Each row holds one of 10 crystals of three elements, together with its volume per atom and bulk modulus. The values come from vdW-DF2 calculations run in VASP 6.6.1.

```
crystal          volume per atom (Å³)  bulk modulus (GPa)
Si7GeC8 (F-43m)                11.086               183.9
Si7SnC8 (F-43m)                11.593               174.2
Si7PbC8 (F-43m)                11.840               166.9
Ti2CoW (P4/mmm)                15.470               156.7
Mg4SeO3 (Pm-3m)                13.236                99.6
LiBS2 (I-42d)                  15.407                68.5
MnNiF6 (R-3)                   12.046                41.2
MnCoF6 (R-3)                   12.426                35.6
CSO (R3m)                      21.598                 8.3
SeCO (R3m)                     24.436                 7.8
```

- Across the table, a lower bulk modulus is mostly found in crystals whose volume per atom is larger.
- One exception is Ti2CoW: its volume per atom is larger than that of MnNiF6 (15.470 Å³ against 12.046 Å³), yet its bulk modulus is higher, at 156.7 GPa against 41.2 GPa.
- A single element is replaced by the next heavier one from the same group in this series, and the volume per atom grows each time: Si7GeC8 11.086 Å³, Si7SnC8 11.593 Å³, Si7PbC8 11.840 Å³.
- With volume per atom values of 15.470 Å³ and 15.407 Å³, Ti2CoW and LiBS2 are almost alike in this respect. Their bulk modulus, however, differs clearly, at 156.7 GPa and 68.5 GPa.